# Band gaps of crystals of space group P4/mmm that contain iodine

Here are 13 crystals of space group P4/mmm that contain iodine with their band gaps. The values come from PBE calculations run in FLEUR MaX-R8.1. These runs start from structures that PBEsol had already relaxed. Mean atomic mass is listed for reference. It follows from the formula.

```
crystal     mean atomic mass (u)  band gap (eV)
MgZr2IN3                      54           0.00
CsSnI2Br                     117           0.17
LaSc2S4I                      60           0.78
SrLi4Se2I2                    59           2.10
Cs2IBr                       118           4.13
TlPbI2Br                     149           1.16
CsRbPb2I6                    139           1.27
Li2ICl                        44           4.57
Cs2AuBiI6                    143           0.00
CsRbI2                       118           3.60
YBi2IO4                       87           1.53
Rb2GeSnI6                    112           0.00
CsPbIBr2                     125           1.34
```

Sorting by band gap tells little about mean atomic mass. The two look unrelated in this set.